# Films with (110) faces that contain silicon: mean nearest-neighbour distance and surface energy

Below, the table shows the mean nearest-neighbour distance and surface energy of 9 films with (110) faces that contain silicon, as we calculate them with MACE-MPA-0 in MACE 0.3.16.

| crystal | crystal structure | film | mean nearest-neighbour distance (Å) | surface energy (J/m²) |
|---|---|---|---|---|
| NbW2Si6(110) | C2/m | 8.6 Å | 2.5196 | 2.23 |
| CoSi(110) | CsCl type | 7.8 Å | 2.3432 | 1.12 |
| TiVSi2Ge2(110) | F222 | 4.2 Å | 2.5048 | 1.30 |
| Co2NiSi6(110) | Immm | 9.2 Å | 2.3020 | 1.39 |
| Si2N2O(110) | Cmc2_1 | 18.8 Å | 1.6689 | 1.80 |
| NiPtSi2(110) | P4mm | 9.2 Å | 2.3771 | 0.91 |
| WSi2(110) | I4/mmm | 4.6 Å | 2.5480 | 1.90 |
| CoNiSi2(110) | Pmc2_1 | 8.2 Å | 2.2616 | 1.72 |
| TiSiGe(110) | F222 | 6.3 Å | 2.4877 | 1.60 |

Sorting the crystals by surface energy does not bring the mean nearest-neighbour distance into any clear order. At 2.5480 Å, the mean nearest-neighbour distance of WSi2(110) is the largest mean nearest-neighbour distance in the table. The smallest mean nearest-neighbour distance belongs to Si2N2O(110), with 1.6689 Å.